Using the unnamed code, the density and volume per atom of 12 crystals that contain tellurium were calculated with PBE. The results are tabulated below. The mean atomic mass is derived from the chemical formula rather than from the calculations.

```
crystal,density (g/cm³),mean atomic mass (u),volume per atom (Å³)
Bi2Te (I4_1/amd),8.368,182,36.1
Cd2HgTe3 (I4/mmm),7.752,135,28.9
HfMoTe6 (P-31m),7.224,130,29.9
BiTe3O (P4mm),7.100,122,28.4
MoTe2 (P6_3/mmc),6.999,117,27.8
Si3Bi2TeSe2 (P3m1),6.205,98,26.4
MoTe2 (R-3m),6.137,117,31.7
AsTe2 (fluorite),6.130,110,29.8
Cd3Te5 (P-4m2),5.295,122,38.2
ScSbTe3 (cubic perovskite),4.969,110,36.7
Mg5CdTe6 (P-4m2),3.978,83,34.8
Ga2TeS5 (P3m1),3.537,53,25.1
```

- The highest density in the table is found for Bi2Te (8.368 g/cm³), the lowest for Ga2TeS5 (3.537 g/cm³).
- In general, the mean atomic mass is higher where the density is higher.
- Not all crystals follow this pattern. For Si3Bi2TeSe2, the density is 6.205 g/cm³ and thus higher than the 5.295 g/cm³ of Cd3Te5, while the mean atomic mass of Si3Bi2TeSe2 (98 u) is lower than that of Cd3Te5 (122 u).
- The heavier atoms of Cd3Te5 are outweighed by the room they take up, with a volume per atom of 38.2 Å³ against 26.4 Å³ for Si3Bi2TeSe2. As density is mean atomic mass over volume per atom, Cd3Te5 is the less dense of the two.
- Averaged over the 3 crystals that contain bismuth, the density is 7.224 g/cm³. The remaining crystals average 5.780 g/cm³.